Density of states near the Fermi level and mean nearest-neighbour distance of crystals of space group R-3m that contain palladium

The density of states near the Fermi level and mean nearest-neighbour distance below are computed values. We got them with PBEsol in VASP 6.6.1, for 9 crystals of space group R-3m that contain palladium.

```
crystal	DOS within 0.2 eV of the Fermi level (states/eV per atom)	mean nearest-neighbour distance (Å)
Pd3Bi2O2	0.558	2.275
PdRuSi4	0.342	2.432
Pd3Bi2S2	0.448	2.487
Pd3Bi2Se2	0.468	2.601
Zn4AgPd3	0.374	2.634
MgPd	0.375	2.699
Pd3Bi2Te2	0.408	2.734
AuPd4	1.678	2.741
CaZrPd4Bi2	0.253	2.788
```

For the density of states near the Fermi level, the two ends are AuPd4 at 1.678 states/eV per atom and CaZrPd4Bi2 at 0.253 states/eV per atom. What about the mean nearest-neighbour distance and the density of states near the Fermi level? In this table I don't see a clear link between them. Take Pd3Bi2O2 0.558 states/eV per atom, Pd3Bi2S2 0.448 states/eV per atom, Pd3Bi2Se2 0.468 states/eV per atom, Pd3Bi2Te2 0.408 states/eV per atom. One element swaps for the next one down the group. The density of states near the Fermi level has no steady trend.